This table gives bulk modulus, density and Young's modulus for 10 crystals that contain beryllium. They were computed in UPET 0.3.1 at the PET-OMat-S+D3(BJ) level.

| crystal | structure | bulk modulus (GPa) | density (g/cm³) | Young's modulus (GPa) |
|---|---|---|---|---|
| ZnBe3Te2S2 | R3m | 72 | 4.46 | 106 |
| Zn2BeS3 | P3m1 | 82 | 3.71 | 100 |
| ZnBeTeSe | P3m1 | 62 | 5.26 | 82 |
| BeWO4 | F-43m | 84 | 3.46 | 78 |
| MgZn3Be2Se6 | P31m | 65 | 4.70 | 77 |
| Zn2BeHgTe4 | C2 | 49 | 6.30 | 57 |
| Zn4BeCdHg2Te4Se4 | Fmm2 | 50 | 6.25 | 52 |
| Be2PI | P3m1 | 42 | 3.73 | 52 |
| Be2AsI | P3m1 | 37 | 4.38 | 49 |
| BeCd2Te2Se | P3m1 | 48 | 5.60 | 42 |

Crystals with a higher bulk modulus mostly have a higher Young's modulus as well. Compare BeWO4 and ZnBe3Te2S2: the bulk modulus is 84 GPa for BeWO4 and 72 GPa for ZnBe3Te2S2, while the Young's modulus is 78 GPa and 106 GPa. So the crystal with the higher bulk modulus here has the lower Young's modulus. At 84 GPa, the bulk modulus of BeWO4 is the highest in the table. The lowest is that of Be2AsI, at 37 GPa.